# Elastic constant C33, lattice parameter c and density of crystals with the hcp structure

This table holds calculated values for 17 crystals with the hcp structure. It gives their elastic constant C33, lattice parameter c and density. PET-OMAD-S in UPET 0.3.1 was used.

| crystal | C33 (GPa) | c (Å) | density (g/cm³) |
|---|---|---|---|
| Li | 26.6 | 4.97 | 0.6 |
| Na | 15.8 | 6.06 | 1.0 |
| Al | 128.2 | 4.71 | 2.8 |
| Sr | 27.3 | 6.85 | 2.8 |
| Sc | 79.0 | 5.08 | 3.2 |
| Y | 64.7 | 5.58 | 4.7 |
| Ti | 195.6 | 4.58 | 4.8 |
| Zr | 155.7 | 5.11 | 6.7 |
| Lu | 98.3 | 5.45 | 10.7 |
| Ag | 183.2 | 4.72 | 10.8 |
| Tc | 464.2 | 4.36 | 11.6 |
| Pd | 285.2 | 4.56 | 12.1 |
| Ru | 635.9 | 4.24 | 12.6 |
| Rh | 477.1 | 4.34 | 12.7 |
| Hf | 175.7 | 4.99 | 13.6 |
| Ta | 282.4 | 4.91 | 16.6 |
| Re | 502.4 | 4.44 | 21.2 |

The density ranges from 0.6 g/cm³ for Li to 21.2 g/cm³ for Re. Crystals with a higher elastic constant C33 mostly have a higher density. One exception is Tc. It has a higher elastic constant C33 than Hf (464.2 GPa against 175.7 GPa), but a lower density (11.6 g/cm³ against 13.6 g/cm³).